# Crystals of space group P2: calculated band gaps

The values in the table below are the band gaps of 7 crystals of space group P2, calculated with PBE using VASP. I should add that the structures used here had already been relaxed with r2SCAN. The mean atomic mass in the table is not a result of the calculations but follows directly from the formula.

| crystal | mean atomic mass (u) | band gap (eV) |
|---|---|---|
| Si3SnO8 | 27.6 | 3.91 |
| ZrTi3O8 | 30.2 | 2.77 |
| ZrHfTiSiO8 | 39.5 | 2.66 |
| SiSn3O8 | 42.7 | 1.79 |
| Hg6TeSe3S2 | 136.0 | 0.66 |
| Zn6TeSe3S2 | 68.4 | 0.46 |
| Pb6TeSe3S2 | 139.3 | 0.45 |

The mean atomic mass tends to move opposite to the band gap, in the sense that crystals whose band gap is larger mostly have a lower mean atomic mass. Hg6TeSe3S2 and Zn6TeSe3S2 go against the trend. With a band gap of 0.66 eV, Hg6TeSe3S2 lies above Zn6TeSe3S2 at 0.46 eV, while its mean atomic mass is higher, at 136.0 u against 68.4 u. The band gap ranges from 0.45 eV for Pb6TeSe3S2 up to 3.91 eV for Si3SnO8. Calculations like these leave open whether all of the crystals can be made, and some have so far only been described on paper.